Calculations with r2SCAN in the unnamed plane-wave code give the c-axis phonon-limited resistivity at 300 K, elastic constant C44 and electron–phonon coupling constant shown here. The set holds 10 crystals of three elements. Mean atomic mass needs no calculation. The formula alone gives it.

| crystal | structure | c-axis phonon-limited resistivity at 300 K (μΩ cm) | mean atomic mass (u) | C44 (GPa) | electron–phonon coupling λ |
|---|---|---|---|---|---|
| HfNbGe2 | P4/mmm | 45.70 | 104.16 | 34.25 | 0.9 |
| ScIrSi3 | I4mm | 36.23 | 64.29 | 43.59 | 0.5 |
| TiGa2Ag | P-6m2 | 74.81 | 73.80 | 64.04 | 0.6 |
| AlNiRh | P3m1 | 17.41 | 62.86 | 70.04 | 0.2 |
| TaNbSi | P3m1 | 29.14 | 100.65 | 76.85 | 0.4 |
| TiAlW2 | P4/mmm | 8.94 | 110.63 | 79.28 | 0.4 |
| ZrHfN2 | P4/mmm | 14.92 | 74.43 | 126.05 | 0.9 |
| TiTaAl2 | P4/mmm | 15.96 | 70.70 | 127.08 | 0.3 |
| TaMo2N3 | P-62m | 27.51 | 69.15 | 129.23 | 0.8 |
| TaWC | P3m1 | 10.09 | 125.60 | 161.53 | 0.4 |

At the top of the range is TaWC, with the highest elastic constant C44: 161.53 GPa. At the bottom is HfNbGe2, with 34.25 GPa. Look at elastic constant C44 and c-axis phonon-limited resistivity at 300 K side by side. A higher elastic constant C44 usually comes with a lower c-axis phonon-limited resistivity at 300 K. One exception is TaMo2N3 compared with TiAlW2. The elastic constant C44 of TaMo2N3 is higher (129.23 GPa against 79.28 GPa). Its c-axis phonon-limited resistivity at 300 K, 27.51 μΩ cm, is still higher than the 8.94 μΩ cm of TiAlW2. Split the table in two. The 4 crystals that contain tantalum average 123.67 GPa in elastic constant C44, the others 69.54 GPa.